# The mean nearest-neighbour distance and density of crystals of three elements

This table holds calculated values, not measured ones: the mean nearest-neighbour distance and density of 15 crystals of three elements, obtained with CHGNet 0.3.0 in the chgnet package. The column for mean atomic mass needs no calculation. It follows from the formula of each crystal.

```
crystal,mean nearest-neighbour distance (Å),mean atomic mass (u),density (g/cm³)
Ba2TeSe (P4/nmm),3.305,120,4.84
Fe2Co3Pt3 (P-4m2),2.560,109,13.93
GaAlSb2 (R3m),2.680,85,4.73
CaCd2As2 (P-3m1),2.817,83,5.53
Li3Ag3Sn2 (R3m),2.848,73,6.58
LaNi2Si (R-3m),2.530,71,6.81
Sc3InB (Pm-3m),2.526,52,4.26
LaNbO4 (P-4m2),2.180,49,6.37
HfTiO4 (R-3m),2.113,48,7.88
Nb2VN3 (Cm),2.132,46,7.47
Mn3TeO6 (R-3),2.015,39,5.12
ZrCr3N4 (Cmmm),2.089,38,6.50
Ti2AlN (P6_3/mmc),2.271,34,4.29
NaMnO2 (P-1),2.071,27,4.04
MgSO (R3m),1.842,24,2.80
```

As a tendency, the mean nearest-neighbour distance and the mean atomic mass rise together in this table. Li3Ag3Sn2 and Fe2Co3Pt3 go against this: with 2.848 Å against 2.560 Å, Li3Ag3Sn2 has the larger mean nearest-neighbour distance, while its mean atomic mass (73 u) is lower than that of Fe2Co3Pt3 (109 u). A further exception is Ti2AlN. Its mean nearest-neighbour distance is larger than that of HfTiO4 (2.271 Å against 2.113 Å), yet its mean atomic mass is lower (34 u against 48 u).